### Table of elastic constant C13, Debye temperature and elastic constant C44 for crystals of space group P4/nmm

The following table gives elastic constant C13, Debye temperature and elastic constant C44 for 7 crystals of space group P4/nmm, as calculated by VASP 6.6.1 at the PBEsol level.

| crystal | C13 (GPa) | elastic Debye temperature (K) | C44 (GPa) |
|---|---|---|---|
| RbLiS | 17.95 | 275 | 14 |
| CaHF | 31.87 | 539 | 32 |
| MgCuP | 75.93 | 443 | 60 |
| MoSiGe | 92.38 | 626 | 180 |
| KLiS | 20.32 | 365 | 16 |
| LiAlSi | 20.43 | 433 | 21 |
| NaLiS | 24.23 | 453 | 25 |

The ranking by elastic constant C13 and the ranking by elastic constant C44 are identical for all entries. Elastic constant C13 decreases at every step down the group in the series NaLiS 24.23 GPa, KLiS 20.32 GPa, RbLiS 17.95 GPa.